## Arsenic-doped crystals: substitution energy, distance to the site's neighbours and density of states near the Fermi level

The table lists the substitution energy, distance to the site's neighbours and density of states near the Fermi level of 10 arsenic-doped crystals, all calculated with LDA in CP2K 2026.2.

```
crystal,crystal structure,defect,substitution energy (eV),mean distance to neighbours (Å),DOS within 0.4 eV of the Fermi level (states/eV per atom)
Si3Ge2SnC2,Pmm2,"As-doped, +3% biaxial strain in the (001) plane, cell of 32 atoms",-0.2,2.466,0.23
Zr2CuSb3,P-4m2,"As-doped, cell of 24 atoms",-0.2,2.756,0.54
Si5C3,Pm,"As-doped, cell of 32 atoms",0.8,1.933,0.17
Si4GeC,P3m1,"As-doped, cell of 24 atoms",1.0,2.339,0.13
ZrTeSe,P-6m2,"As-doped, cell of 24 atoms",1.3,2.605,0.45
CoNi3Si8,Cmmm,"As-doped, cell of 24 atoms",1.1,2.557,0.24
P,Cmce,"As-doped, cell of 24 atoms",0.2,2.355,0.09
Si2GeSn,P3m1,"As-doped, cell of 32 atoms",0.2,2.547,0.13
Ge2Sn3,R-3m,"As-doped, cell of 30 atoms",0.2,2.640,0.18
TiMo3Te5Se3,P3m1,"As-doped, cell of 36 atoms",1.2,2.516,0.35
```

The 3 crystals that contain tin had a mean substitution energy of 0.1 eV, the others one of 0.8 eV. The substitution energies did not follow the densities of states near the Fermi level in any clear way.